Using VASP at the PBE level, we calculated the maximum shift of a host atom and outward shift of the neighbours of 9 point defects in crystals that contain arsenic. The table summarizes the results.

```
crystal     crystal structure                                                                                                 defect  max. shift of a host atom (Å)  mean outward shift of neighbours (Å)
Ga2SbAs                  Pmm2                                                   Ga vacancy (next to 3 As and 1 Sb), cell of 23 atoms                            0.9                                -0.341
In2SbAs                  P3m1                                   Sb vacancy, +1% biaxial strain in the (0001) plane, cell of 35 atoms                            0.6                                -0.242
In4AsP3                   R3m                                                              P vacancy (site 1 of 3), cell of 31 atoms                            0.6                                -0.147
Fe2As                  P4/nmm                                                            Fe vacancy (12-fold site), cell of 23 atoms                            0.2                                -0.063
ZrZn4As2P2             P4/mmm                                                                    Zn-on-Zr antisite, cell of 36 atoms                            0.2                                 0.017
GaIn2SbAs2               P3m1                                                                    As-on-Sb antisite, cell of 24 atoms                            0.1                                -0.117
Ga6Sb2As3P                 Cm                                                      Ga-on-As antisite (site 3 of 3), cell of 24 atoms                            0.1                                -0.026
Al2GaAs2P                P3m1  Al-on-As antisite (next to 3 Al and 1 Ga), +1.5% biaxial strain in the (0001) plane, cell of 24 atoms                            0.1                                 0.082
AlAs              zinc blende                                                                           Al vacancy, cell of 53 atoms                            0.1                                -0.079
```

At the extremes of outward shift of the neighbours lie the Al-on-As antisite in Al2GaAs2P, with 0.082 Å, and the Ga vacancy in Ga2SbAs, with -0.341 Å. A larger maximum shift of a host atom mostly goes with a smaller outward shift of the neighbours. Compared with the As-on-Sb antisite in GaIn2SbAs2, the Zn-on-Zr antisite in ZrZn4As2P2 has a larger maximum shift of a host atom, 0.2 Å against 0.1 Å, and nevertheless a larger outward shift of the neighbours, 0.017 Å against -0.117 Å. For the 4 crystals that contain phosphorus, the outward shift of the neighbours averages -0.018 Å, compared with -0.168 Å for the rest.